The table below lists the density, formation energy and mean nearest-neighbour distance of 12 crystals of space group Amm2, calculated with r2SCAN in VASP 6.6.1. The mean atomic mass in the table is not a result of the calculations. It follows directly from the formula.

| crystal | density (g/cm³) | formation energy (eV/atom) | mean nearest-neighbour distance (Å) | mean atomic mass (u) |
|---|---|---|---|---|
| HfGeO4 | 3.751 | −2.66 | 1.78 | 52.52 |
| MgCu3O4 | 4.806 | −1.10 | 1.94 | 34.87 |
| Sc2TaNbN4O2 | 4.584 | −2.09 | 1.95 | 45.18 |
| PbTiO3 | 8.004 | −2.58 | 1.99 | 60.61 |
| HfTiPb2O6 | 9.175 | −2.73 | 2.04 | 73.68 |
| ZrSn2Pb3O9 | 8.575 | −2.00 | 2.11 | 72.95 |
| Ba2TiSnO6 | 6.498 | −2.95 | 2.14 | 53.72 |
| Y2AlIn3N6 | 6.836 | −0.76 | 2.19 | 52.77 |
| Al2InBSb2As2 | 4.819 | −0.05 | 2.40 | 71.62 |
| ZnCdCu4Ge2Se8 | 5.587 | −0.42 | 2.42 | 75.56 |
| Ag2HgSnSe2S2 | 5.968 | −0.29 | 2.51 | 94.64 |
| Ga4Ag3 | 8.083 | 0.10 | 2.74 | 86.07 |

On the whole, the mean nearest-neighbour distance tends to be larger where the mean atomic mass is higher. This does not hold for HfTiPb2O6 and Y2AlIn3N6. Although HfTiPb2O6 has a higher mean atomic mass, 73.68 u against 52.77 u, its mean nearest-neighbour distance of 2.04 Å is smaller than the 2.19 Å of Y2AlIn3N6.